# Calculated volume per atom and lattice parameter c of crystals of space group I4/mcm

This table contains 7 crystals of space group I4/mcm and their volume per atom and lattice parameter c, each calculated with vdW-DF-cx in VASP 6.6.1.

\begin{tabular}{lrr}
\hline
crystal & volume per atom (Å³) & c (Å) \\
\hline
RuGe2 & 15.624 & 5.510 \\
In2Co & 18.166 & 5.599 \\
RuSn2 & 19.330 & 5.725 \\
In2Cu & 19.398 & 5.362 \\
In2Rh & 19.631 & 5.783 \\
In2Ir & 19.767 & 5.724 \\
In2Pt & 20.288 & 5.523 \\
\hline
\end{tabular}

In these data, the volume per atom gives no clear indication of the lattice parameter c.